### Change in volume per atom and distance to the site's neighbours of point defects in crystals that contain niobium

The following table holds calculated change in volume per atom and distance to the site's neighbours for 8 point defects in crystals that contain niobium. We run all calculations with CHGNet 0.3.0 in the chgnet package.

```
crystal      crystal structure                      defect  change in volume (%)  mean distance to neighbours (Å)
TaNbN2                   P-3m1                     16.7% O                   0.9                            2.404
Hf2TiNb3N6                P3m1                     16.7% O                   0.3                            2.308
Nb4CN3                    Cmmm                     16.7% B                   1.0                            2.297
Hf2Ti3NbN6                C2/m                     8.33% C                   0.6                            2.196
TaNb3Al4O16               Immm  Sc-doped, cell of 24 atoms                   3.8                            2.102
Nb2O5                     C2/c  Sn-doped, cell of 28 atoms                   0.4                            2.075
NbAlO4                    C2/m                      25% Ga                   1.5                            1.995
LiNbO3                     R3c                    7.14% Te                  -0.6                            1.969
```

Sc-doped TaNb3Al4O16 shows the largest change in volume per atom in the table, at 3.8 %, while LiNbO3 with 7.14% Te has the smallest, at -0.6 %. Sorting by distance to the site's neighbours does not bring the change in volume per atom values into any clear order.